Calculations with r2SCAN+rVV10 in the unnamed code give the minimum optical phonon frequency, formation energy and maximum zone-centre phonon frequency without LO shift of 11 crystals of space group I4/mmm, collected in the table below.

```
crystal        min. optical phonon at Γ (cm⁻¹)  formation energy (eV/atom)  max. phonon at Γ, no LO shift (cm⁻¹)
Ca4TaNbAl2O12                           -239.0                      -3.291                                  1043
Ti2CO2                                  -220.1                      -1.336                                   750
Sr4TaNbAl2O12                           -164.4                      -3.343                                   979
LiMg2P2                                 -145.3                      -0.447                                   352
LiCd2P2                                 -139.3                      -0.038                                   242
Zr2Pb3O7                                -111.0                      -2.426                                   712
TaNbAl2Pb4O12                            -55.1                      -2.446                                   939
Ca4Bi2O                                   62.6                      -1.755                                   328
Ti2Te2C                                   98.7                      -0.591                                   537
Ti2Se2C                                  138.7                      -0.833                                   535
Ti2CS2                                   159.2                      -0.964                                   569
```

LiCd2P2 tops the list for formation energy with -0.038 eV/atom, while Sr4TaNbAl2O12 comes last with -3.343 eV/atom. As a rule, the formation energy falls as the maximum zone-centre phonon frequency without LO shift rises in this table. Ti2Te2C and Ca4Bi2O go against this tendency. Ti2Te2C has the higher maximum zone-centre phonon frequency without LO shift (537 cm⁻¹ against 328 cm⁻¹), yet its formation energy is higher than that of Ca4Bi2O: -0.591 eV/atom compared with -1.755 eV/atom. For formation energy, the 3 crystals that contain niobium average -3.027 eV/atom, against -1.049 eV/atom for the others.

Among the phonon frequencies listed, negative values mark imaginary frequencies, and those indicate that the structure is not stable in its present form.